Maximum atomic spin moment and change in volume per atom of point defects in crystals that contain silicon

The maximum atomic spin moment and change in volume per atom in this table come from PBEsol calculations in GPAW 26.7.0 and cover 6 point defects in crystals that contain silicon.

```
crystal   crystal structure                                              defect  max. spin moment of an atom (μB)  change in volume (%)
Si3N4                 I-43d                                            16.7% In                               0.1                  9.91
SiGeN2O                  Cc                           H-doped, cell of 30 atoms                               0.2                  1.62
Si5GeN8                  Pm                                             12.5% C                               0.2                  2.60
Co4SiGe3                 R3      25% Fe, −1% biaxial strain in the (0001) plane                               0.5                  0.32
NiMoSi         half-Heusler                                              25% Ga                               0.9                  1.04
SiGe                    R3m  12.5% Mn, +2.4% biaxial strain in the (0001) plane                               2.9                 -0.81
```

The largest change in volume per atom in the table belongs to Si3N4 with 16.7% In (9.91 %), the smallest to SiGe with 12.5% Mn (-0.81 %). I see a general tendency for a larger change in volume per atom to go with a smaller maximum atomic spin moment. NiMoSi with 25% Ga does not fit the trend. Compared with Co4SiGe3 with 25% Fe, its change in volume per atom is larger (1.04 % against 0.32 %), while its maximum atomic spin moment is larger (0.9 μB against 0.5 μB). Mean change in volume per atom: 4.71 % for the 3 crystals that contain nitrogen, 0.18 % for all others.